What follows is a table of 12 antimony-doped crystals that contain germanium. The change in volume per atom, distance to the site's neighbours and substitution energy given for each were calculated in the unnamed code with r2SCAN.

| crystal | crystal structure | defect | change in volume (%) | mean distance to neighbours (Å) | substitution energy (eV) |
|---|---|---|---|---|---|
| Si3Ge4Sn | P-43m | Sb-doped, cell of 32 atoms | -0.14 | 2.6191 | 0.69 |
| Si3GeSn2N8 | Pm | Sb-doped, cell of 28 atoms | 0.09 | 2.0319 | 1.74 |
| SiGe4Sn3 | P-43m | Sb-doped, cell of 32 atoms | 0.92 | 2.6815 | 0.76 |
| Ti6SiGe2 | P-62m | Sb-doped, cell of 54 atoms | 1.18 | 2.6898 | 1.39 |
| Ge3C | R3m | Sb-doped, cell of 48 atoms | 1.29 | 2.4613 | 0.77 |
| V3Ge | Pm-3n | Sb-doped, cell of 32 atoms | 1.46 | 2.7269 | 0.51 |
| HfCo4Ge6 | I-42m | Sb-doped, cell of 33 atoms | 1.72 | 2.4079 | 1.03 |
| SiGe6 | R-3m | Sb-doped, cell of 42 atoms | 1.86 | 2.6355 | 1.07 |
| CdGeAs2 | I-42d | Sb-doped, cell of 40 atoms | 2.04 | 2.6626 | 1.14 |
| RhGe | P2_13 | Sb-doped, cell of 32 atoms | 2.12 | 2.9121 | 0.68 |
| Ir4SiGe3 | R3 | Sb-doped, cell of 32 atoms | 2.51 | 2.8874 | 1.62 |
| Ti2SiGe | C2/m | Sb-doped, cell of 28 atoms | 3.22 | 2.9485 | 0.37 |

Crystals with a larger distance to the site's neighbours tend to have a larger change in volume per atom as well, though the rule is not without exceptions. Exceptions exist, and Sb-doped SiGe4Sn3 and Sb-doped HfCo4Ge6 provide one. Although Sb-doped SiGe4Sn3 has the larger distance to the site's neighbours of the two, 2.6815 Å against 2.4079 Å, its change in volume per atom of 0.92 % is smaller than that of Sb-doped HfCo4Ge6, 1.72 %. Another departure concerns Sb-doped Ti6SiGe2 and Sb-doped SiGe6. Although Sb-doped Ti6SiGe2 has the larger distance to the site's neighbours of the two, 2.6898 Å as opposed to 2.6355 Å, it shows the smaller change in volume per atom: 1.18 % against 1.86 % for Sb-doped SiGe6. Compare Sb-doped Si3Ge4Sn and Sb-doped SiGe6, whose distance to the site's neighbours values, 2.6191 Å and 2.6355 Å, nearly coincide. The change in volume per atom is -0.14 % for Sb-doped Si3Ge4Sn and 1.86 % for Sb-doped SiGe6, a clear difference. Of all the crystals in the table, Sb-doped Ti2SiGe has the largest change in volume per atom, 3.22 %, and Sb-doped Si3Ge4Sn the smallest, -0.14 %. The defects are neutral, and their energies are for atoms exchanged with the pure elements.